We calculated the band gaps of 7 crystals of space group P31m that contain nitrogen. The method was PBE, and the program was FLEUR MaX-R8.1. The results are in the table. The geometries came from an earlier relaxation with PBEsol. No calculation was needed for the mean atomic mass. The formula fixed it.

| crystal | mean atomic mass (u) | band gap (eV) |
|---|---|---|
| Al3Ga2BN6 | 26.27 | 3.4 |
| Sc5AlN6 | 27.98 | 0.7 |
| AlGa2In3N6 | 49.58 | 0.6 |
| AlGa5N6 | 38.30 | 2.3 |
| Zr2Hf3TiC3N3 | 70.32 | 0.0 |
| Al2Ga3InN6 | 38.50 | 2.1 |
| Al3GaB2N6 | 21.36 | 3.9 |

A larger band gap generally went with a lower mean atomic mass. This was a tendency, not a strict rule. Compare AlGa5N6 with Sc5AlN6. The band gap of AlGa5N6 was 2.3 eV, that of Sc5AlN6 was 0.7 eV. The mean atomic mass came to 38.30 u and 27.98 u. So the mean atomic mass of AlGa5N6 was higher, against the tendency. The largest band gap belonged to Al3GaB2N6. It came to 3.9 eV. The smallest belonged to Zr2Hf3TiC3N3, at 0.0 eV.